For 11 crystals that contain oxygen, we calculated the effective electron mass and band gap with PBE in FLEUR MaX-R8.1, and the results are listed in the table. Before these calculations, the structures had been relaxed with PBEsol, which is not the method used for the values here. The band gaps given here come from PBE, which usually gives smaller values than measurements.

| crystal | structure | electron mass (mₑ) | band gap (eV) |
|---|---|---|---|
| Al3InO6 | R-3 | 0.4 | 3.84 |
| BaHf2PbO6 | P4/mmm | 0.8 | 3.46 |
| LaYAl2O6 | P4/mmm | 0.5 | 3.18 |
| Mg2ZnO3 | Immm | 0.3 | 2.91 |
| Al2GaInO6 | P-3m1 | 0.3 | 2.72 |
| AlInO3 | R32 | 0.3 | 2.57 |
| Cs2TaNbO6 | Fm-3m | 0.4 | 1.62 |
| AlCoO3 | R-3 | 1.8 | 1.33 |
| Na2ScInO4 | P-3m1 | 0.3 | 1.31 |
| MgZn2CdO4 | I-42m | 0.2 | 0.91 |
| GaInCu2O4 | P2/m | 0.5 | 0.58 |

- The band gap runs from 0.58 eV for GaInCu2O4 up to 3.84 eV for Al3InO6.
- Sorting the table by band gap does not put the effective electron mass in any recognisable order.
- Take AlCoO3 and Na2ScInO4. Their band gaps are close, 1.33 eV and 1.31 eV, while their effective electron masses are clearly apart, 1.8 mₑ and 0.3 mₑ.